The following table covers 11 films that contain nitrogen. The band gap and ionisation energy given there were calculated in VASP with revTPSS. The structures were not relaxed in these calculations but had been relaxed with PBEsol before.

```
crystal,crystal structure,film,band gap (eV),ionisation energy (eV)
InAlN2(110),P4/mmm,4.4 Å,0.23,3.73
Si3N4(0001),–,"7 Å, N at the surface",2.07,5.79
Sc2GaN3(010),Immm,8.9 Å,0.94,3.94
Y2Sc2InN5(010),Immm,4.7 Å,1.10,3.49
Si2GeN4(010),P2_1/m,4.5 Å,0.85,5.93
In3AsPN(100),Imm2,4.0 Å,0.45,4.69
AlN(10-10),wurtzite,16.2 Å,2.91,5.66
NaSi2N3(110),Cmc2_1,9.5 Å,3.23,4.44
InN(110),zinc blende,14.1 Å,0.32,5.15
YAlN2(11-20),R-3m,9.6 Å,1.44,3.21
AlIn2N3(010),Imm2,15.2 Å,0.58,5.04
```

At 3.23 eV, the band gap of NaSi2N3(110) is the largest in the table. That of InAlN2(110), at 0.23 eV, is the smallest. The band gap does not follow the ionisation energy in any clear way here. Taking separately the 5 crystals that contain indium, I find a mean band gap of 0.54 eV, compared with 1.91 eV for the other crystals.